The values of degree of spin polarisation near the Fermi level, formation energy, volume per atom and density shown here for 11 crystals that contain samarium were obtained from calculations with PBEsol, run in the unnamed plane-wave code.

| crystal | structure | degree of spin polarisation (%) | formation energy (eV/atom) | volume per atom (Å³) | density (g/cm³) |
|---|---|---|---|---|---|
| SmGd | NiAs type | 53.53 | 0.008 | 32.544 | 7.8 |
| SmY | NiAs type | 65.45 | 0.017 | 32.180 | 6.2 |
| SmGa3Pt | I-4m2 | 78.86 | -0.688 | 18.583 | 9.9 |
| Sm2AgAuSb4 | P-4m2 | 79.41 | -0.687 | 24.171 | 9.4 |
| Li2NdSm | Heusler | 80.56 | 0.177 | 28.024 | 4.6 |
| NdSmMg2 | Heusler | 80.93 | -0.048 | 29.262 | 4.9 |
| NdSmZn2 | Heusler | 84.77 | -0.270 | 23.540 | 7.5 |
| SmCoAsF | P4/nmm | 86.12 | -1.917 | 15.715 | 8.0 |
| SmCdPd | P-62m | 88.99 | -0.616 | 22.210 | 9.2 |
| PaBa2SmO6 | Fm-3m | 100.00 | -3.223 | 17.178 | 7.3 |
| SmClO | P4/nmm | 100.00 | -2.872 | 17.159 | 6.5 |

On the whole, volume per atom and degree of spin polarisation near the Fermi level move in opposite directions here: where the volume per atom is larger, the degree of spin polarisation near the Fermi level is mostly lower. The comparison of NdSmMg2 with SmGa3Pt runs against the tendency: the volume per atom of NdSmMg2 is larger (29.262 Å³ against 18.583 Å³), whereas its degree of spin polarisation near the Fermi level is higher (80.93 % against 78.86 %).